Computed density of states near the Fermi level and work function for a set of films that contain tantalum

The following table summarises calculated density of states near the Fermi level and work function for 11 films that contain tantalum, obtained with PBE in CP2K 2026.2. Structural relaxation had been carried out with LDA before the properties were calculated.

| crystal | crystal structure | film | DOS within 0.2 eV of the Fermi level (states/eV per atom) | work function (eV) |
|---|---|---|---|---|
| TiTaW2(010) | Cmm2 | 4.5 Å | 1.19 | 4.63 |
| TaW(100) | Cmmm | 9.6 Å | 1.17 | 3.96 |
| TaNbN2(11-20) | P-6m2 | 4.4 Å | 0.89 | 4.06 |
| TaSi2(0001) | P6_222 | 8.7 Å | 0.71 | 4.34 |
| TaSiGe(010) | Fdd2 | 6.5 Å | 0.69 | 4.44 |
| TiTaAl4(010) | Amm2 | 3.9 Å | 0.67 | 4.36 |
| ZrTi2Ta3Si6(100) | – | 10 Å, Zr at the surface | 0.56 | 3.93 |
| HfTaN2(11-20) | P-6m2 | 6.0 Å | 0.41 | 4.00 |
| TaMoN2(10-10) | P-3m1 | 7.4 Å | 0.39 | 4.41 |
| Ta2NbN3(010) | Ima2 | 13.4 Å | 0.35 | 4.55 |
| YTaC2(11-20) | R-3m | 9.7 Å | 0.25 | 3.20 |

Among all entries, the largest work function is found for TiTaW2(010) and the smallest work function for YTaC2(11-20), with values of 4.63 eV and 3.20 eV respectively. Within this set, the work function of a crystal gives little indication of its density of states near the Fermi level. Comparing TaW(100) with ZrTi2Ta3Si6(100) is instructive here: their work function differs only slightly, 3.96 eV against 3.93 eV, while their density of states near the Fermi level is clearly different, 1.17 states/eV per atom against 0.56 states/eV per atom.